Fermi velocity and lattice parameter a of crystals with the Heusler structure

Calculations with LDA in Quantum ESPRESSO give the Fermi velocity and lattice parameter a of the 12 crystals with the Heusler structure listed in the table below. One column stands apart: the mean atomic mass is fixed by the formula and is not a result of the calculations.

```
crystal  mean atomic mass (u)  mean Fermi velocity (×10⁵ m/s)  a (Å)
Co2RuSi                  61.8                           1.881   5.64
AlCu2Ru                  63.8                           3.904   5.80
MnCrGe2                  63.0                           3.086   5.81
Li2CuAs                  38.1                           6.062   5.83
Mo2SiGe                  73.2                           4.525   6.07
TiAlMo2                  66.7                           3.156   6.18
LiAg2Ge                  73.8                          10.654   6.22
ScAlPd2                  71.2                           6.356   6.24
InAuPd2                 131.2                           9.228   6.33
LiIn2Pt                 107.9                          10.953   6.44
ScAlAu2                 116.5                           7.024   6.44
YInPd2                  104.1                           6.685   6.62
```

The lattice parameter a spans a range from 5.64 Å for Co2RuSi up to 6.62 Å for YInPd2. The mean atomic mass tends to follow the lattice parameter a. Crystals whose lattice parameter a is larger mostly show a higher mean atomic mass, though not in every case. Exceptions exist, and YInPd2 and InAuPd2 provide one. Although YInPd2 has the larger lattice parameter a of the two, 6.62 Å against 6.33 Å, its mean atomic mass of 104.1 u is lower than that of InAuPd2, 131.2 u. Another departure concerns Li2CuAs and AlCu2Ru. Although Li2CuAs has the larger lattice parameter a of the two, 5.83 Å as opposed to 5.80 Å, it shows the lower mean atomic mass: 38.1 u against 63.8 u for AlCu2Ru. The 3 crystals that contain indium have a mean lattice parameter a of 6.46 Å, the others one of 6.03 Å.